**Density of states near the Fermi level, net spin moment per atom and degree of spin polarisation near the Fermi level across crystals that contain nickel**

The table below lists the density of states near the Fermi level, net spin moment per atom and degree of spin polarisation near the Fermi level of 7 crystals that contain nickel, calculated with TPSS in VASP. Each crystal structure had first been relaxed with PBE, and these calculations build on that.

| crystal | DOS within 0.2 eV of the Fermi level (states/eV per atom) | net moment per atom (μB) | degree of spin polarisation (%) |
|---|---|---|---|
| MnFeNi4Pt2 (Pmm2) | 0.631 | 1.3 | 35.1 |
| LaNi5 (P6/mmm) | 0.905 | 0.2 | 41.9 |
| Fe3Ni5 (Pmm2) | 0.952 | 1.4 | 64.9 |
| FeCo2Ni2 (I4/mmm) | 1.091 | 1.5 | 70.4 |
| MnNi4PdPt2 (Pmm2) | 1.202 | 0.9 | 41.9 |
| Ni5Pt (P2/m) | 1.506 | 0.6 | 73.5 |
| Ni2Pd (P6_3/mmc) | 1.799 | 0.6 | 78.6 |

A higher density of states near the Fermi level tends to come with a higher degree of spin polarisation near the Fermi level in this table. MnNi4PdPt2 does not fit this tendency. Its density of states near the Fermi level is higher than that of Fe3Ni5 (1.202 states/eV per atom against 0.952 states/eV per atom), yet its degree of spin polarisation near the Fermi level is lower (41.9 % against 64.9 %). Ni2Pd has the highest density of states near the Fermi level in the table, at 1.799 states/eV per atom, and MnFeNi4Pt2 the lowest, at 0.631 states/eV per atom.